## Crystals of space group Cmmm compared by net spin moment per atom, formation energy, degree of spin polarisation near the Fermi level and density of states near the Fermi level

In this section we look at 13 crystals of space group Cmmm, whose net spin moment per atom, formation energy, degree of spin polarisation near the Fermi level and density of states near the Fermi level were calculated with PBE in GPAW and are given in the table below.

| crystal | net moment per atom (μB) | formation energy (eV/atom) | degree of spin polarisation (%) | DOS within 0.2 eV of the Fermi level (states/eV per atom) |
|---|---|---|---|---|
| IrSnO4 | 0.1 | −1.1279 | 7.15 | 0.45 |
| HfVCo4Si4 | 0.1 | −0.5278 | 11.15 | 0.59 |
| VMoSe4 | 0.1 | −0.3886 | 11.43 | 0.88 |
| Ga3Ru5 | 0.3 | −0.1176 | 14.41 | 0.69 |
| MnFe3Co2 | 2.1 | 0.0145 | 28.47 | 0.76 |
| TaFeSe4 | 0.3 | −0.3551 | 29.69 | 0.76 |
| TaRuO4 | 0.2 | −1.8780 | 50.57 | 0.54 |
| Fe5NiPt2 | 1.9 | −0.1105 | 52.55 | 0.87 |
| CsKFe4As4 | 0.3 | −0.2649 | 66.05 | 0.80 |
| Fe4Co3Pt | 2.1 | −0.0583 | 68.96 | 0.97 |
| VCrS4 | 0.5 | −0.6072 | 69.71 | 0.60 |
| HfVO4 | 0.2 | −2.7728 | 100.00 | 0.52 |
| CrCoCl2F2 | 0.2 | −1.3430 | 100.00 | 0.69 |

We can see a general tendency here: where the formation energy is higher, the density of states near the Fermi level is mostly higher as well. Looking closely, MnFe3Co2 and VMoSe4 do not fit the pattern. The formation energy is 0.0145 eV/atom for MnFe3Co2 and −0.3886 eV/atom for VMoSe4, while the density of states near the Fermi level is 0.76 states/eV per atom for MnFe3Co2 and 0.88 states/eV per atom for VMoSe4, so the density of states near the Fermi level of MnFe3Co2 is lower. We see the same kind of departure in HfVCo4Si4 and CrCoCl2F2. Of the two, HfVCo4Si4 has the higher formation energy, with −0.5278 eV/atom against −1.3430 eV/atom for CrCoCl2F2, and yet the density of states near the Fermi level of HfVCo4Si4, 0.59 states/eV per atom, is lower than that of CrCoCl2F2, 0.69 states/eV per atom. In the table, Fe4Co3Pt has the highest density of states near the Fermi level and IrSnO4 the lowest, with values of 0.97 states/eV per atom and 0.45 states/eV per atom respectively.